For 7 crystals of space group P4/mmm, I calculated the refractive index at 589 nm, extinction coefficient at 193 nm and refractive index at 193 nm with r2SCAN (shifted to the evGW0@r2SCAN gap) in VASP, and the results are in the table below. One caveat: calculations like these can't show that every crystal here can be made, and some exist only on paper.

```
crystal    refractive index at 589 nm  extinction coefficient at 193 nm  refractive index at 193 nm
ZrSnPb2O6                        2.45                              1.43                        2.84
Ba2ZrHfO6                        2.02                              0.34                        2.67
SrCaZr2O6                        1.95                              0.19                        2.66
Sr2ZrSnO6                        1.90                              0.14                        2.38
SrCaSn2O6                        1.85                              0.19                        2.12
Ba2HfTiO6                        2.13                              0.84                        1.94
ZrGe2SnO6                        2.89                              1.38                        1.25
```

For these crystals, the refractive index at 193 nm does not follow the refractive index at 589 nm in any obvious way. ZrSnPb2O6 has the highest refractive index at 193 nm in the table, at 2.84, and ZrGe2SnO6 the lowest, at 1.25.